**A table of crystals of space group I4/m that contain scandium with their lattice parameter a and elastic constant C13**

The table lists 8 crystals of space group I4/m that contain scandium with their lattice parameter a and elastic constant C13, calculated with PBEsol in VASP.

| crystal | a (Å) | C13 (GPa) |
|---|---|---|
| ScAu4 | 6.5293 | 136.1 |
| Sc4GaN5 | 7.0022 | 121.6 |
| Sc4InN5 | 7.1398 | 120.4 |
| Sc4AlN5 | 6.9471 | 118.1 |
| Sr2ScVO6 | 5.5251 | 111.6 |
| YSc4N5 | 7.1974 | 99.2 |
| ScAg4 | 6.5232 | 98.5 |
| Mg4Sc | 6.9289 | 29.2 |

Of all entries, YSc4N5 has the largest lattice parameter a (7.1974 Å) and Sr2ScVO6 has the smallest (5.5251 Å). In this table, the elastic constant C13 and the lattice parameter a show no clear relation.

Along Sc4AlN5 6.9471 Å, Sc4GaN5 7.0022 Å, Sc4InN5 7.1398 Å, where one element is replaced by the next in its group, the lattice parameter a grows step by step. The 4 crystals that contain nitrogen have a mean lattice parameter a of 7.0716 Å, the others one of 6.3766 Å.